### Electron affinity and band gap across films that contain lithium

Below are 7 films that contain lithium with their electron affinity and band gap, each calculated with PBEsol+D3(BJ) using GPAW 26.7.0. Structure relaxation was done separately, with PBE.

```
crystal,crystal structure,film,electron affinity (eV),band gap (eV)
LiBC5(010),Amm2,7.6 Å,4.5,0.6
LiCdAs(110),half-Heusler,4.5 Å,3.4,1.0
Li2AlGaO4(010),C2/m,7.2 Å,3.3,2.5
LiInSe2(010),Pna2_1,17.1 Å,4.4,1.7
Li3Bi(0001),–,"8 Å, Li at the surface",2.2,1.0
NaLi2Bi(0001),–,"8 Å, Na at the surface",1.8,0.2
LiCuCl2(11-20),P3m1,5.8 Å,2.4,2.3
```

Across these entries, band gap and electron affinity vary without a clear connection.